## Crystals of space group R3: effective hole mass and lattice parameter a

The table lists the effective hole mass and lattice parameter a of 7 crystals of space group R3. All values were calculated with PBE+D3(BJ) in GPAW.

```
crystal   hole mass (mₑ)   a (Å)
TiPbI6             0.692  7.4218
YScCl6             1.395  6.5738
Li3SI              0.710  6.5623
Sn3SeS5            0.746  6.3934
SbAsI6             0.933  7.2554
ZrHfTiS6           0.531  6.1320
LuScCl6            1.385  6.4913
```

Among these crystals, the lattice parameter a is largest for TiPbI6 (7.4218 Å). It is smallest for ZrHfTiS6 (6.1320 Å). Sorting these crystals by lattice parameter a gives no clear pattern in the effective hole mass. YScCl6 and Li3SI have nearly the same lattice parameter a, 6.5738 Å and 6.5623 Å. Their effective hole mass differs clearly, with 1.395 mₑ against 0.710 mₑ. The mean lattice parameter a is 7.0798 Å for the 3 crystals that contain iodine. It is 6.3976 Å for all other crystals.